### Volume per atom, Young's modulus and band gap for a set of crystals that contain selenium

The table covers 12 crystals that contain selenium. Each row gives volume per atom, Young's modulus and band gap as calculated with PBE+D3(BJ), using VASP 6.6.1.

| crystal | structure | volume per atom (Å³) | Young's modulus (GPa) | band gap (eV) |
|---|---|---|---|---|
| Zr2Se3S | P-3m1 | 23.7 | 65.47 | 0.2 |
| CdSe | P6_3/mmc | 27.3 | 36.94 | 0.2 |
| PtSeS | P-3m1 | 18.4 | 113.21 | 0.0 |
| RuSe2 | Pnnm | 18.1 | 215.44 | 0.7 |
| HfSe2 | P2_1/c | 22.2 | 96.32 | 0.5 |
| ZrHfSe2S2 | P3m1 | 23.0 | 66.08 | 0.4 |
| Cu2WSe2S2 | Fmm2 | 21.6 | 53.69 | 1.2 |
| Al4Te2SeS | Cm | 26.7 | 39.22 | 0.8 |
| AsPSe3 | C2/m | 21.8 | 64.65 | 0.3 |
| HfSeS | P2_1/m | 23.0 | 64.48 | 0.5 |
| WSeS | P6_3mc | 18.6 | 114.36 | 0.8 |
| In4SeS3 | P3m1 | 27.1 | 40.01 | 0.7 |

Of all the crystals here, RuSe2 comes out with the highest Young's modulus (215.44 GPa), while CdSe has the lowest (36.94 GPa). As a rule, though not a strict one, a crystal with a higher Young's modulus has a smaller volume per atom. Against this tendency, ZrHfSe2S2 has a higher Young's modulus than Cu2WSe2S2 (66.08 GPa against 53.69 GPa) and yet a larger volume per atom (23.0 Å³ against 21.6 Å³).